# Density and volume per atom results for crystals that contain tantalum

This record gives calculated density and volume per atom for 9 crystals that contain tantalum. The calculations were run in SevenNet with SevenNet-0. The mean atomic mass listed was obtained from the formula of each crystal.

```
crystal     structure  mean atomic mass (u)  density (g/cm³)  volume per atom (Å³)
LiTaO3           P4mm                 47.18            6.189                 12.66
TaAg2SbO6         R-3                 61.44            8.204                 12.44
TaNbS5           I4mm                 62.02            3.001                 34.32
Ba3TiTa2O9      P-3m1                 64.38            7.694                 13.89
TaVCN             R3m                 64.48           10.557                 10.14
TaCrN2            P-6                 65.24           10.300                 10.52
Ba3Ta2CdO9      P-3m1                 68.69            7.577                 15.05
HfTaCN            R3m                 96.36           13.844                 11.56
Ta2CN           P-6m2                 96.98           14.193                 11.35
```

TaNbS5 came out with the largest volume per atom, 34.32 Å³. At the other end, TaVCN gave 10.14 Å³. Crystals with a higher density generally had a smaller volume per atom.

Against the tendency, HfTaCN shows a higher density than TaCrN2 (13.844 g/cm³ vs. 10.300 g/cm³), while its volume per atom is larger (11.56 Å³ vs. 10.52 Å³). Mean atomic masses were 96.36 u for HfTaCN and 65.24 u for TaCrN2. Because density is mean atomic mass divided by volume per atom, these heavier atoms made HfTaCN the denser crystal despite its larger volume per atom. Averaged over the 4 crystals that contain nitrogen, the volume per atom was 10.89 Å³. For the rest it was 17.67 Å³.